Point defects in crystals that contain iron: density of states near the Fermi level and maximum atomic spin moment

The table lists the density of states near the Fermi level and maximum atomic spin moment of 8 point defects in crystals that contain iron. All values were calculated with r2SCAN in VASP. All calculations start from structures that PBEsol had already relaxed.

| crystal | crystal structure | defect | DOS within 0.4 eV of the Fermi level (states/eV per atom) | max. spin moment of an atom (μB) |
|---|---|---|---|---|
| AlGaFe3 | R-3m | 25% Cd | 0.6 | 2.43 |
| AlFe2B2 | Cmmm | 25% C | 0.3 | 1.60 |
| FePd3 | Cu3Au type | Cu-doped, cell of 32 atoms | 0.7 | 3.49 |
| MgFe4GeO8 | F-43m | Fe vacancy, cell of 27 atoms | 0.3 | 4.06 |
| Fe11Si5 | Pm-3m | Mn-doped, cell of 32 atoms | 0.7 | 2.78 |
| FeCoPd | Imm2 | Fe-on-Co antisite, cell of 27 atoms | 0.8 | 3.02 |
| Fe2Co3Ag3 | P4mm | 25% Ni | 0.7 | 3.12 |
| Fe3Co4 | I4mm | 25% Pd | 0.7 | 3.00 |

Of all crystals listed, the Fe vacancy in MgFe4GeO8 has the largest maximum atomic spin moment (4.06 μB). AlFe2B2 with 25% C has the smallest maximum atomic spin moment (1.60 μB). Within this set, the density of states near the Fermi level does not follow the maximum atomic spin moment in any evident way.